For 9 crystals that contain sulfur I computed band gaps at the WC level in FLEUR. The table gives the values. I took the crystal structures from a previous relaxation with rev-vdW-DF2. The mean atomic mass is not a result of the calculations. It follows directly from the formula.

```
crystal    structure  mean atomic mass (u)  band gap (eV)
HfPtS4          P2/m                  83.6          0.635
SnS             Imm2                  75.4          0.000
HfSeS           P3m1                  96.5          0.510
TiSeS           P3m1                  53.0          0.000
Pb2SeS          Amm2                 131.4          0.693
Ga2Ge2S5       P-3m1                  49.4          0.000
WMoTe2S2        P3m1                  99.9          0.165
InGe2BiS5       P3m1                  69.9          0.677
MoSeS           P3m1                  69.0          0.000
```

On the whole, a larger band gap goes with a higher mean atomic mass in this table. An exception is InGe2BiS5: its band gap (0.677 eV) is larger than that of WMoTe2S2 (0.165 eV), yet its mean atomic mass (69.9 u) is lower than that of WMoTe2S2 (99.9 u).